**Results for the formation energy and volume per atom of crystals of space group C2/m**

For 17 crystals of space group C2/m, the formation energy and volume per atom were computed at the r2SCAN level with the unnamed plane-wave code. The values are given in the table.

| crystal | formation energy (eV/atom) | volume per atom (Å³) |
|---|---|---|
| Nb2V2WMo | −0.07 | 16.2 |
| Y2InCu3O6 | −2.15 | 14.8 |
| Sn3Se2S | −0.40 | 26.3 |
| Ca3Zr2HfN6 | −1.79 | 13.2 |
| NbAs2 | −0.62 | 18.2 |
| Sc5AlN6 | −2.01 | 10.9 |
| HfSnPb2O6 | −2.18 | 13.7 |
| In2NiAu | −0.20 | 19.7 |
| Zn6Te5Se | −0.27 | 22.8 |
| Al2PtRh | −0.80 | 14.4 |
| NbAlO4 | −3.09 | 11.8 |
| NbO2 | −2.75 | 13.5 |
| RbLuAg8Sb4 | −0.17 | 23.0 |
| MgAs2O6 | −1.60 | 12.3 |
| CsCu3S2 | −0.59 | 19.6 |
| ZnCuO2 | −1.01 | 9.5 |
| Sc4Al3N7 | −1.78 | 10.1 |

- Of the crystals listed, Nb2V2WMo had the highest formation energy (−0.07 eV/atom) and NbAlO4 the lowest (−3.09 eV/atom).
- The formation energy tended to rise with the volume per atom.
- The comparison of HfSnPb2O6 with ZnCuO2 ran counter to this: a volume per atom of 13.7 Å³ against 9.5 Å³ came with a formation energy of −2.18 eV/atom against −1.01 eV/atom, so the formation energy of HfSnPb2O6 was lower.